The values below are surface energy, electron affinity, ionisation energy and minimum direct gap of 7 films with (11-20) faces that contain chlorine, computed with PBEsol as implemented in Quantum ESPRESSO.

| crystal | crystal structure | film | surface energy (J/m²) | electron affinity (eV) | ionisation energy (eV) | minimum direct gap (eV) |
|---|---|---|---|---|---|---|
| Ba2TlPCl2(11-20) | P-6m2 | 8.9 Å | 0.4 | 2.4 | 2.88 | 0.498 |
| RbBa2PCl2(11-20) | P-6m2 | 4.5 Å | 0.4 | 1.9 | 3.06 | 1.178 |
| CuCl(11-20) | wurtzite | 7.4 Å | 0.1 | 4.0 | 5.36 | 1.362 |
| Na5BrCl4(11-20) | R-3m | 8.0 Å | 0.3 | 2.0 | 6.11 | 4.062 |
| Na4TlBrCl4(11-20) | R-3m | 4.1 Å | 0.2 | 2.1 | 6.32 | 4.212 |
| Ca2BrCl3(11-20) | P-6m2 | 4.7 Å | 0.1 | 2.0 | 6.75 | 4.726 |
| SrClF(11-20) | P6_3/mmc | 8.2 Å | 0.5 | 1.5 | 6.77 | 5.291 |

Ranking the crystals by minimum direct gap gives the same ranking as by ionisation energy, without exception. A mean minimum direct gap of 4.333 eV holds for the 3 crystals that contain bromine, and a mean of 2.082 eV for all others. Of all entries, SrClF(11-20) has the largest minimum direct gap, 5.291 eV, and Ba2TlPCl2(11-20) the smallest, 0.498 eV.